### Results for point defects in crystals that contain gold: outward shift of the neighbours, defect formation energy, density of states near the Fermi level and maximum shift of a host atom

Calculations with r2SCAN in the unnamed plane-wave code yield the outward shift of the neighbours, defect formation energy, density of states near the Fermi level and maximum shift of a host atom of 8 point defects in crystals that contain gold, which the table collects.

```
crystal      crystal structure                                                                 defect  mean outward shift of neighbours (Å)  defect formation energy (eV)  DOS within 0.4 eV of the Fermi level (states/eV per atom)  max. shift of a host atom (Å)
Cu3AuSn4                  P2/m                      Sn-on-Cu antisite (site 1 of 3), cell of 32 atoms                                  0.18                          1.06                                                        0.3                          0.228
LaAu                      Cmcm  La vacancy, −0.5% biaxial strain in the (001) plane, cell of 23 atoms                                  0.11                          2.61                                                        0.8                          0.190
Mg4Ag3Au                 Im-3m                                    Mg-on-Au antisite, cell of 64 atoms                                  0.11                          1.12                                                        0.3                          0.111
Cu8Ag3AuSn4                 Cm                      Ag-on-Cu antisite (site 6 of 6), cell of 32 atoms                                  0.05                          0.19                                                        0.3                          0.140
AuPt7                    Fm-3m                    Au-on-Pt antisite (next to 12 Pt), cell of 32 atoms                                  0.02                          0.33                                                        1.2                          0.019
Ga2InAu2              P6_3/mmc                                    Au-on-In antisite, cell of 30 atoms                                 -0.01                          0.87                                                        0.3                          0.033
CoAu5Sn6                 P-3m1                             Au vacancy (site 3 of 3), cell of 35 atoms                                 -0.10                          0.96                                                        0.4                          0.114
CoAuSi2                 Pmn2_1                                    Si-on-Au antisite, cell of 32 atoms                                 -0.11                          0.69                                                        0.4                          0.372
```

Of the crystals in the table, the Si-on-Au antisite in CoAuSi2 has the largest maximum shift of a host atom, 0.372 Å, and the Au-on-Pt antisite in AuPt7 the smallest maximum shift of a host atom, 0.019 Å. In this table, the maximum shift of a host atom and the defect formation energy are not related in any clear way.

The defects carry no charge, and atoms removed or added are exchanged with the pure elements.